**Maximum atomic spin moment and maximum gap near the Fermi level for a set of point defects in crystals that contain lanthanum**

The table below lists the maximum atomic spin moment and maximum gap near the Fermi level of 10 point defects in crystals that contain lanthanum, calculated with WC in SIESTA 5.4.2. Structures used here had been relaxed beforehand with r2SCAN.

```
crystal,crystal structure,defect,max. spin moment of an atom (μB),max. gap near the Fermi level (eV)
LaAlO3,R-3c,"Ti-doped, cell of 40 atoms",0.923,2.5
La2Ti2O7,Fd-3m,"V-doped, cell of 44 atoms",0.917,2.0
LaOF,R-3m,"La vacancy, cell of 23 atoms",0.715,4.3
La2O3,Ia-3,"La vacancy (site 1 of 2), cell of 39 atoms",0.514,3.4
LaTiNO2,I2_12_12_1,25% Cl,0.405,1.1
LaYAl2O6,Imm2,"Y vacancy, cell of 39 atoms",0.367,4.1
LaCuO2,R-3m,12.5% Cd,0.351,1.4
LaYO3,P3m1,"La vacancy, cell of 29 atoms",0.279,4.0
La2ScInO6,P2_1/c,"Pb-doped, cell of 40 atoms",0.225,1.8
La2MgGeO6,R-3,"Bi-doped, cell of 70 atoms",0.204,2.0
```

Maximum gap near the Fermi level and maximum atomic spin moment do not appear to be related in any clear way here. Of all entries, Ti-doped LaAlO3 has the largest maximum atomic spin moment at 0.923 μB, while Bi-doped La2MgGeO6 has the smallest at 0.204 μB.